**Calculated maximum atomic spin moment and gap between filled and empty levels for selenium-doped crystals**

The following table gives the maximum atomic spin moment and gap between filled and empty levels for 6 selenium-doped crystals. These values come from PBE0@PBE calculations carried out in GPAW. Structural relaxation had been carried out with PBEsol before the present calculations.

| crystal | crystal structure | defect | max. spin moment of an atom (μB) | gap between filled and empty levels (eV) |
|---|---|---|---|---|
| RbCl | Cmmm | Se-doped, −1.2% biaxial strain in the (110) plane, cell of 32 atoms | 0.343 | 2.4 |
| Ba2BrClF2 | P4mm | Se-doped, cell of 24 atoms | 0.343 | 2.3 |
| NaCl | Immm | Se-doped, +0.75% biaxial strain in the (110) plane, cell of 32 atoms | 0.345 | 2.3 |
| LiCl | Immm | Se-doped, +1.6% biaxial strain in the (110) plane, cell of 32 atoms | 0.330 | 2.2 |
| BN | – | Se-doped, sheet, cell of 32 atoms | 0.046 | 1.9 |
| LiF | rock salt | Se-doped, cell of 32 atoms | 0.351 | 2.9 |

- The maximum atomic spin moment is largest for Se-doped LiF (0.351 μB) and smallest for Se-doped BN (0.046 μB).
- The gap between filled and empty levels mostly increases together with the maximum atomic spin moment.
- Se-doped NaCl departs from this trend. Its maximum atomic spin moment is larger than that of Se-doped RbCl (0.345 μB against 0.343 μB), yet its gap between filled and empty levels is smaller (2.3 eV against 2.4 eV).
- The maximum atomic spin moment of Se-doped NaCl (0.345 μB) is close to that of Se-doped LiF (0.351 μB), whereas their gap between filled and empty levels differs clearly, 2.3 eV compared with 2.9 eV.